Listed below are 9 crystals that contain germanium with their elastic constant C13, elastic constant C12, elastic constant C11 and elastic constant C33, as computed with PBEsol in the unnamed code.

```
crystal	structure	C13 (GPa)	C12 (GPa)	C11 (GPa)	C33 (GPa)
GeSnO2	P4mm	13.08	103.3	112	48
Cd2SiGeP4	I-4	62.24	58.4	117	103
Ge2Sn	P3m1	29.65	34.9	102	111
Sc2Ge	P6_3/mmc	40.41	95.7	141	155
Ta2NbGe3	P-3m1	141.88	91.7	252	203
MnInGe	P4/nmm	50.15	81.0	133	204
CdGeN2	R-3m	69.10	50.7	97	245
TaWGe	P3m1	158.28	110.9	252	280
TiTaV2Ge2	P4mm	108.93	218.2	222	366
```

- A higher elastic constant C11 tends to accompany a higher elastic constant C12, though not in every case.
- Ta2NbGe3 departs from this tendency: its elastic constant C11 is higher than that of GeSnO2 (252 GPa against 112 GPa), yet its elastic constant C12 is lower (91.7 GPa against 103.3 GPa).
- The mean elastic constant C11 is 242 GPa for the 3 crystals that contain tantalum and 117 GPa for the rest.